## Screening of films with (11-20) faces that contain oxygen: surface energy and band gap

For each of 11 films with (11-20) faces that contain oxygen, the surface energy and band gap given in the table were obtained from r2SCAN calculations carried out with the unnamed code.

```
crystal           crystal structure    film  surface energy (J/m²)  band gap (eV)
KBrO3(11-20)                    R3m   8.9 Å                   0.20           4.73
Al2O3(11-20)                    R-3   9.6 Å                   1.96           4.48
LiNbO3(11-20)                   R3c   5.1 Å                   1.02           4.03
ScInO3(11-20)                   R3c  10.8 Å                   1.56           2.60
MgZnO2(11-20)                   R3m   6.5 Å                   1.32           2.39
SrBi2O6(11-20)                P-31m  11.1 Å                   1.07           1.32
In2O3(11-20)                   R-3c   5.5 Å                   1.46           1.29
ScGaCu2O4(11-20)              P-3m1   4.6 Å                   1.20           1.05
Ga2CO(11-20)                    R3m   8.2 Å                   1.26           0.40
MoGeO2(11-20)                  R-3m   4.2 Å                   1.25           0.00
NaMoO2(11-20)                  R-3m   7.1 Å                   1.26           0.00
```

For the crystals listed, surface energy and band gap appear to be unrelated, at least in any clear way.